For 11 films with (110) faces, ionisation energy, surface energy and mean nearest-neighbour distance were computed with r2SCAN, using the unnamed plane-wave code, and are collected below.

| crystal | crystal structure | film | ionisation energy (eV) | surface energy (J/m²) | mean nearest-neighbour distance (Å) |
|---|---|---|---|---|---|
| SiO2(110) | rutile | 8.9 Å | 8.1 | 1.5 | 1.7278 |
| Cs2SiF6(110) | Fm-3m | 12.5 Å | 8.2 | 0.2 | 2.0035 |
| HfO2(110) | P4_2/mnm | 13.8 Å | 7.7 | 1.2 | 2.0112 |
| SiS2(110) | I-42d | 11.7 Å | 7.0 | 0.7 | 2.0888 |
| Ba2YNbO6(110) | Fm-3m | 9.0 Å | 5.5 | 1.4 | 2.1527 |
| YSc3InN5(110) | I4mm | 6.9 Å | 3.6 | 1.1 | 2.2207 |
| ScInN2(110) | P4/mmm | 11.4 Å | 3.9 | 1.1 | 2.2418 |
| GaP(110) | zinc blende | 3.8 Å | 5.8 | 0.7 | 2.2776 |
| InP(110) | zinc blende | 16.9 Å | 5.4 | 0.7 | 2.5399 |
| K2O(110) | antifluorite | 9.0 Å | 2.5 | 0.4 | 2.6471 |
| TlPbI3(110) | Cmcm | 8.7 Å | 6.2 | 0.2 | 3.1239 |

As a rule, though with exceptions, the ionisation energy is lower in crystals whose mean nearest-neighbour distance is larger. Compared with YSc3InN5(110), TlPbI3(110) has a larger mean nearest-neighbour distance, 3.1239 Å against 2.2207 Å, and nevertheless a higher ionisation energy, 6.2 eV against 3.6 eV.

Those that contain silicon, 3 in number, average an ionisation energy of 7.8 eV. For the other crystals the mean is 5.1 eV. At the top of the range sits Cs2SiF6(110), with an ionisation energy of 8.2 eV. K2O(110) is at the bottom with 2.5 eV.